### The elastic constant C44, elastic constant C11 and maximum zone-centre phonon frequency without LO shift of crystals that contain oxygen

Here we look at 9 crystals that contain oxygen. For each one, the table gives the elastic constant C44, elastic constant C11 and maximum zone-centre phonon frequency without LO shift as calculated with PET-OMAD-S using UPET 0.3.1.

| crystal | C44 (GPa) | C11 (GPa) | max. phonon at Γ, no LO shift (cm⁻¹) |
|---|---|---|---|
| CdCO3 (R-3c) | 36 | 186.0 | 1378 |
| BaSrWMoO8 (I-4) | 28 | 103.6 | 904 |
| NbVCO (R3m) | 56 | 353.2 | 740 |
| CaTiO3 (R-3) | 58 | 264.9 | 681 |
| MgZnGe2O6 (R3) | 55 | 346.7 | 678 |
| In2O3 (R-3c) | 61 | 275.5 | 584 |
| TiSO (P2_13) | 51 | 234.3 | 556 |
| MgZnO2 (R-3m) | 72 | 318.8 | 535 |
| Ru3O (P-31c) | 84 | 533.7 | 376 |

As a general pattern, the elastic constant C44 tends to be higher where the elastic constant C11 is higher. Some crystals may not follow it. Looking closely, NbVCO and In2O3 do not fit the pattern. The elastic constant C11 is 353.2 GPa for NbVCO and 275.5 GPa for In2O3, while the elastic constant C44 is 56 GPa for NbVCO and 61 GPa for In2O3, so the elastic constant C44 of NbVCO is lower. For a further exception, take MgZnGe2O6 and CaTiO3. You would expect MgZnGe2O6, with the higher elastic constant C11 of 346.7 GPa against 264.9 GPa, to follow the trend. Its elastic constant C44, however, is lower: 55 GPa for MgZnGe2O6 compared with 58 GPa for CaTiO3. Looking down the column, Ru3O has the highest elastic constant C11 in the table (533.7 GPa), while BaSrWMoO8 has the lowest (103.6 GPa).

Whether all of these crystals can be made is not something these calculations show. Some of them exist only on paper.